Table of computed density, mean nearest-neighbour distance and minimum direct gap for crystals of three elements

This table gives calculated values of the density, mean nearest-neighbour distance and minimum direct gap for 16 crystals of three elements. The calculations used PBEsol+D3(BJ) and were carried out in Quantum ESPRESSO. The mean atomic mass given in the table is not a result of the calculations. It follows directly from the chemical formula.

| crystal | structure | density (g/cm³) | mean nearest-neighbour distance (Å) | mean atomic mass (u) | minimum direct gap (eV) |
|---|---|---|---|---|---|
| Cd4Te3Se | Pmm2 | 5.99 | 2.698 | 113.93 | 0.52 |
| Zn4Te3Se | Pmm2 | 5.87 | 2.508 | 90.41 | 1.11 |
| GaAlSb2 | P-4m2 | 5.06 | 2.626 | 85.06 | 0.63 |
| GaAlAs2 | P-4m2 | 4.61 | 2.433 | 61.64 | 1.15 |
| AlInP2 | P3m1 | 3.82 | 2.390 | 50.94 | 1.66 |
| Al4As3P | Pmm2 | 3.48 | 2.395 | 45.46 | 1.24 |
| LaAlO3 | R-3c | 6.70 | 2.006 | 42.78 | 3.94 |
| GaAlP2 | P-4m2 | 3.33 | 2.341 | 39.66 | 1.49 |
| B3As2P | Imm2 | 4.67 | 1.978 | 35.54 | 1.67 |
| KSbF6 | P4_2/mcm | 3.50 | 1.990 | 34.36 | 5.01 |
| K3ClO | Pm-3m | 2.23 | 2.711 | 33.75 | 1.06 |
| BaLiH3 | cubic perovskite | 4.19 | 2.100 | 29.46 | 2.47 |
| Mg3ZnO4 | Pm-3m | 4.56 | 2.096 | 25.29 | 3.62 |
| AlBN2 | P3m1 | 3.37 | 1.635 | 16.45 | 5.11 |
| AlBN2 | P-6m2 | 2.35 | 1.652 | 16.45 | 2.24 |
| CaLiH3 | cubic perovskite | 1.92 | 1.900 | 10.01 | 2.17 |

The values of the density span the interval between 1.92 g/cm³, found for CaLiH3, and 6.70 g/cm³, found for LaAlO3. As a rule, though with some deviations, the crystals whose mean atomic mass is higher are also those whose density is higher. A counterexample is provided by GaAlP2 and Mg3ZnO4. With a mean atomic mass of 39.66 u, GaAlP2 exceeds the 25.29 u of Mg3ZnO4 in this respect, yet its density is lower: 3.33 g/cm³, as opposed to 4.56 g/cm³ for Mg3ZnO4. The volume per atom of GaAlP2 is 19.771 Å³, whereas that of Mg3ZnO4 is 9.214 Å³. Because density is the mean atomic mass divided by this volume, the more spacious arrangement of GaAlP2 makes it the less dense crystal even though its atoms are heavier. The series GaAlP2 3.33 g/cm³, GaAlAs2 4.61 g/cm³, GaAlSb2 5.06 g/cm³, in which one element is exchanged for heavier members of its group, shows a density that increases at each step.